All lattice parameter b, effective electron mass and volume per atom values for the 7 crystals of space group Immm that contain chlorine below were calculated in VASP at the PBE level.

```
crystal    b (Å)  electron mass (mₑ)  volume per atom (Å³)
Li4AgCl5  5.2769                 0.6                 18.35
Rb4AgCl5  6.5916                 0.6                 33.82
K4AgCl5   6.2940                 0.6                 29.99
Na4AgCl5  5.6635                 0.4                 22.76
Cs3BrCl2  7.1980                 0.4                 46.36
Na3BrCl2  5.8166                 0.4                 24.44
Ag3BrCl2  5.6987                 0.2                 22.98
```

At one end of the range stands Cs3BrCl2, whose volume per atom of 46.36 Å³ is the largest in the table, and at the other end Li4AgCl5, with 18.35 Å³. There is no crystal whose rank by volume per atom differs from its rank by lattice parameter b. The volume per atom increases step by step along the series Li4AgCl5 18.35 Å³, Na4AgCl5 22.76 Å³, K4AgCl5 29.99 Å³, Rb4AgCl5 33.82 Å³.